VASP calculations at the PBEsol level provide the density of states near the Fermi level, surface energy and mean nearest-neighbour distance listed here for 9 films with (11-20) faces that contain silver.

| crystal | crystal structure | film | DOS within 0.2 eV of the Fermi level (states/eV per atom) | surface energy (J/m²) | mean nearest-neighbour distance (Å) |
|---|---|---|---|---|---|
| AgAu(11-20) | R-3m | 4.3 Å | 0.25 | 1.2 | 2.7998 |
| Ag(11-20) | hcp | 8.6 Å | 0.27 | 1.2 | 2.7730 |
| Ag6Au(11-20) | R-3 | 3.8 Å | 0.31 | 1.1 | 2.7494 |
| InAgSe2(11-20) | R-3m | 5.9 Å | 0.46 | 0.6 | 2.6943 |
| CrAgTe2(11-20) | P-3m1 | 6.3 Å | 0.29 | 0.6 | 2.6813 |
| CuAg(11-20) | R-3m | 9.6 Å | 0.30 | 1.3 | 2.5898 |
| CoAg(11-20) | R-3m | 5.3 Å | 1.21 | 1.4 | 2.4285 |
| Ag2F(11-20) | CdI2 type | 4.4 Å | 0.23 | 0.9 | 2.3915 |
| BaAgF6(11-20) | R-3m | 3.8 Å | 0.28 | 0.2 | 2.0737 |

No clear relation between density of states near the Fermi level and surface energy can be seen in this table. With 1.21 states/eV per atom, CoAg(11-20) has the highest density of states near the Fermi level listed, while Ag2F(11-20) has the lowest at 0.23 states/eV per atom.